The table below lists the shear modulus, Poisson's ratio and minimum optical phonon frequency of 12 crystals that contain platinum, which I calculated with r2SCAN in VASP.

\begin{tabular}{lrrrr}
\hline
crystal & structure & shear modulus (GPa) & Poisson's ratio & min. optical phonon at Γ (cm⁻¹) \\
\hline
PtRu3 & Cu3Au type & 202.4 & 0.2410 & 128.7 \\
PtSb2 & Pa-3 & 70.1 & 0.2531 & 79.4 \\
HfPtSi & Pnma & 111.5 & 0.2732 & 74.5 \\
PtW & Pmma & 158.7 & 0.2885 & 88.7 \\
CoPtO2 & R-3m & 115.6 & 0.3097 & 162.8 \\
NbPtSi & Pnma & 92.2 & 0.3241 & 73.1 \\
TaPt & Pmma & 103.6 & 0.3271 & 56.2 \\
TaPtSi & Pnma & 81.6 & 0.3476 & 44.6 \\
Al2Pt & antifluorite & 44.8 & 0.3583 & 239.5 \\
ThPt3 & Cu3Au type & 46.6 & 0.3863 & 91.7 \\
PtSe & P4\_2/mmc & 25.2 & 0.4013 & 92.3 \\
CuPtSb & half-Heusler & 8.7 & 0.4683 & 134.2 \\
\hline
\end{tabular}

Looking at the Poisson's ratios and shear moduli together, a higher Poisson's ratio is mostly accompanied by a lower shear modulus. For CoPtO2 and PtSb2, the trend is reversed: CoPtO2 has the higher Poisson's ratio of the two (0.3097 and 0.2531), but the shear modulus of CoPtO2 (115.6 GPa) is higher than that of PtSb2 (70.1 GPa). The lowest Poisson's ratio in this set is that of PtRu3 (0.2410), and the highest is that of CuPtSb (0.4683).